This table collects CHGNet 0.3.0 results for the elastic constant C44, transverse speed of sound and mean nearest-neighbour distance of 11 crystals of three elements. I performed the calculations with the chgnet package.

\begin{tabular}{lrrrr}
\hline
crystal & structure & C44 (GPa) & transverse speed of sound (km/s) & mean nearest-neighbour distance (Å) \\
\hline
SnSO & P2\_13 & 36.3 & 2.5 & 2.33 \\
Ba2HfO4 & I4/mmm & 37.4 & 2.5 & 2.27 \\
Na2NiF6 & Fm-3m & 13.7 & 2.0 & 1.99 \\
CaCuO2 & P4/mmm & 22.6 & 3.1 & 2.08 \\
BaRuO3 & cubic perovskite & 52.8 & 2.8 & 2.20 \\
Al2CuO4 & spinel & 74.8 & 3.5 & 1.93 \\
CdCuO2 & P4/mmm & 36.0 & 2.2 & 2.27 \\
Ga4As3P & P-43m & 10.6 & 1.3 & 2.42 \\
Ga2MoO6 & P4\_2/mnm & 57.6 & 3.4 & 1.96 \\
Ba2ZrO4 & I4/mmm & 34.7 & 2.8 & 2.28 \\
NiBiO3 & R3m & 37.7 & 2.2 & 2.00 \\
\hline
\end{tabular}

Crystals with a higher transverse speed of sound tend to have a higher elastic constant C44 as well. An exception: CaCuO2 has a higher transverse speed of sound than NiBiO3 (3.1 km/s against 2.2 km/s), yet its elastic constant C44 of 22.6 GPa is lower than the 37.7 GPa of NiBiO3.